## A table of computed density, effective electron mass and mean nearest-neighbour distance for crystals that contain aluminium

The table lists 12 crystals that contain aluminium with their density, effective electron mass and mean nearest-neighbour distance. We calculated these values with PBE, using VASP.

```
crystal       structure  density (g/cm³)  electron mass (mₑ)  mean nearest-neighbour distance (Å)
AlGaIn3As2P3         Cm            4.505                0.05                                2.465
Al3Ga4InN8           Cm            5.151                0.20                                1.942
AlInCu2O4          Imm2            5.651                0.52                                1.910
Al3BP4               Cm            2.428                0.32                                2.192
YSc2Al3N6            Cm            4.277                0.52                                2.025
YAl2InN4           Cmmm            5.622                0.15                                2.240
AlGa2BAs4            Pm            4.709                0.20                                2.294
AlGa3As2P2          R3m            4.180                0.08                                2.415
YSc2AlIn2N6          Cm            4.838                0.31                                2.061
LaTa2AlO8            Cm            6.102                1.19                                1.928
ZnAlInSe4           I-4            4.688                0.15                                2.471
Al4AsP3            Amm2            2.663                0.31                                2.395
```

Among these crystals, the mean nearest-neighbour distance is largest for ZnAlInSe4 (2.471 Å). It is smallest for AlInCu2O4 (1.910 Å). Crystals with a larger mean nearest-neighbour distance tend to have a smaller effective electron mass. The trend is not strict. The trend does not hold for Al3BP4 and Al3Ga4InN8. Al3BP4 has a mean nearest-neighbour distance of 2.192 Å, which is larger than the 1.942 Å of Al3Ga4InN8. Its effective electron mass of 0.32 mₑ is still larger than the 0.20 mₑ of Al3Ga4InN8. Al4AsP3 and YAl2InN4 form one more exception. The larger mean nearest-neighbour distance belongs to Al4AsP3 (2.395 Å, compared with 2.240 Å for YAl2InN4). The effective electron mass of Al4AsP3, at 0.31 mₑ, is larger than the 0.15 mₑ found for YAl2InN4. AlInCu2O4 and LaTa2AlO8 have nearly the same mean nearest-neighbour distance, at 1.910 Å and 1.928 Å. Their effective electron masses differ clearly, at 0.52 mₑ and 1.19 mₑ.